Below are volume per atom, band gap and lattice parameter b of 11 crystals of space group Aem2. None of the values is measured. They were computed in Quantum ESPRESSO 7.5 with PBEsol.

```
crystal    volume per atom (Å³)  band gap (eV)  b (Å)
GaCd2AgO4                  14.7            0.0  6.832
GaCd2AuO4                  14.8            0.0  6.856
MgGePb2N4                  15.2            0.0  7.411
InCuO                      16.5            0.0  6.290
GaCuSiSe4                  22.6            0.4  7.843
SiGe5Sn2                   25.1            0.0  8.263
ZnIn2Se4                   26.4            0.8  8.031
CaIn2Se4                   27.9            1.3  8.561
In2CdSe4                   28.1            0.6  8.239
In2HgSe4                   28.2            0.2  8.266
Hg4Te2SeS                  30.7            0.0  8.851
```

Sorting by volume per atom roughly sorts by lattice parameter b too. The crystals with a larger volume per atom mostly show a larger lattice parameter b. The trend fails for InCuO and GaCd2AuO4. By volume per atom, InCuO is ahead: 16.5 Å³ against 14.8 Å³. By lattice parameter b, the result is smaller for InCuO: 6.290 Å against 6.856 Å. Split the table by whether the crystals contain oxygen. The 3 that do average 6.659 Å in lattice parameter b. The rest average 8.183 Å.